### Calculated volume per atom, Poisson's ratio and elastic constant C11 for crystals with the spinel structure that contain selenium

For 6 crystals with the spinel structure that contain selenium we calculated the volume per atom, Poisson's ratio and elastic constant C11 with PBE in VASP 6.6.1, and the table collects those values.

| crystal | volume per atom (Å³) | Poisson's ratio | C11 (GPa) |
|---|---|---|---|
| Y2CdSe4 | 29.35 | 0.344 | 68.4 |
| In2CdSe4 | 27.70 | 0.356 | 61.3 |
| HgAl2Se4 | 23.77 | 0.325 | 77.2 |
| Al2CdSe4 | 23.54 | 0.320 | 80.1 |
| Cr2CdSe4 | 22.91 | 0.332 | 88.9 |
| ZnAl2Se4 | 21.84 | 0.281 | 92.8 |

For volume per atom, the two ends are Y2CdSe4 at 29.35 Å³ and ZnAl2Se4 at 21.84 Å³. A crystal with a higher elastic constant C11 here usually has a smaller volume per atom, though it isn't a strict rule. Against the trend, Y2CdSe4 has a higher elastic constant C11 than In2CdSe4, 68.4 GPa against 61.3 GPa, and a volume per atom that is larger, 29.35 Å³ against 27.70 Å³. Averaged over the 3 crystals that contain aluminium, the volume per atom is 23.05 Å³, while the others come to 26.65 Å³.